This table holds calculated values of the minimum direct gap and ionisation energy for 14 films that contain sodium. The calculations were done in VASP 6.6.1 at the HSE06 level. The crystal structures were not relaxed with the same method. That step had already been done with PBEsol.

| crystal | crystal structure | film | minimum direct gap (eV) | ionisation energy (eV) |
|---|---|---|---|---|
| NaBH4(001) | P4_2/nmc | 8.7 Å | 6.91 | 7.68 |
| NaInSe2(11-20) | R-3m | 7.9 Å | 2.77 | 6.05 |
| Na6BiSb(11-20) | P-6m2 | 5.4 Å | 0.80 | 3.11 |
| NaBr(110) | rock salt | 4.2 Å | 5.03 | 7.04 |
| Na2BiSbS4(11-20) | – | 8 Å, Sb at the surface | 2.60 | 5.26 |
| Na3LiS4(11-20) | P-6m2 | 10.8 Å | 2.32 | 4.85 |
| NaLiCl2(110) | P4/mmm | 8.1 Å | 6.55 | 7.71 |
| NaI(110) | rock salt | 11.3 Å | 4.18 | 6.25 |
| NaHO(110) | P2_1/m | 9.4 Å | 4.29 | 5.51 |
| NaAgCl2(001) | – | 11 Å, Na at the surface | 4.77 | 5.65 |
| NaLi9O5(311) | – | 14 Å, Na at the surface | 2.52 | 3.48 |
| KNaZn2P2(11-20) | – | 8 Å, Na at the surface | 2.27 | 5.09 |
| NaBiS2(11-20) | R-3m | 8.0 Å | 2.70 | 5.22 |
| KNaLi2Te2(110) | Pmma | 4.6 Å | 2.81 | 4.47 |

Crystals with a larger minimum direct gap mostly have a higher ionisation energy as well, although this is a tendency rather than a strict rule. An exception appears with KNaLi2Te2(110) and Na2BiSbS4(11-20). The ionisation energy of KNaLi2Te2(110) is lower (4.47 eV, against 5.26 eV for Na2BiSbS4(11-20)), even though KNaLi2Te2(110) has the larger minimum direct gap (2.81 eV, against 2.60 eV). NaHO(110) and NaInSe2(11-20) form a further exception. The minimum direct gap of NaHO(110) is larger (4.29 eV against 2.77 eV for NaInSe2(11-20)), while the ionisation energy of NaHO(110) is lower, with 5.51 eV against 6.05 eV. The largest minimum direct gap in the table belongs to NaBH4(001) (6.91 eV). The smallest minimum direct gap belongs to Na6BiSb(11-20) (0.80 eV).